The 17 crystals of space group C2/m that contain carbon in this table are compared by mean nearest-neighbour distance and formation energy. The calculations used PBE and were run in VASP.

```
crystal     mean nearest-neighbour distance (Å)  formation energy (eV/atom)
Hf2VC3                                   2.1920                     -0.7417
HfTa2C3                                  2.2516                     -0.8025
Nb6C5                                    2.1471                     -0.6897
TaNb2CN2                                 2.2069                     -0.8753
Li2CS3                                   1.9941                     -0.4103
HfNbAl4C6                                2.1538                      0.1125
W6C5                                     2.1572                      0.0926
Li2C3                                    1.7175                      0.2268
Hf3Ti2NbC6                               2.2392                     -0.8973
Si3PbC                                   2.1117                      0.3528
NbAl5C6                                  2.1390                      0.2840
ZrAl5C6                                  2.1332                      0.3029
Nb4C3N2                                  2.0746                     -0.5131
TaNb2C3                                  2.2332                     -0.6320
HfTiCN                                   2.1712                     -1.3681
HfV2C3                                   2.1223                     -0.5745
Zr3CN2                                   2.3035                     -1.5221
```

As a rule, a higher formation energy goes with a smaller mean nearest-neighbour distance, though not in every case. HfNbAl4C6 and HfV2C3 run against this tendency. Although the formation energy of HfNbAl4C6 is higher, 0.1125 eV/atom as against -0.5745 eV/atom, its mean nearest-neighbour distance (2.1538 Å) is larger than that of HfV2C3 (2.1223 Å). A further case is given by NbAl5C6, whose formation energy is 0.2840 eV/atom and thus higher than that of Li2CS3 (-0.4103 eV/atom). Its mean nearest-neighbour distance, however, is larger: 2.1390 Å for NbAl5C6 against 1.9941 Å for Li2CS3. Among the 3 crystals that contain aluminium, the formation energy averages 0.2331 eV/atom, and among the others it averages -0.5967 eV/atom.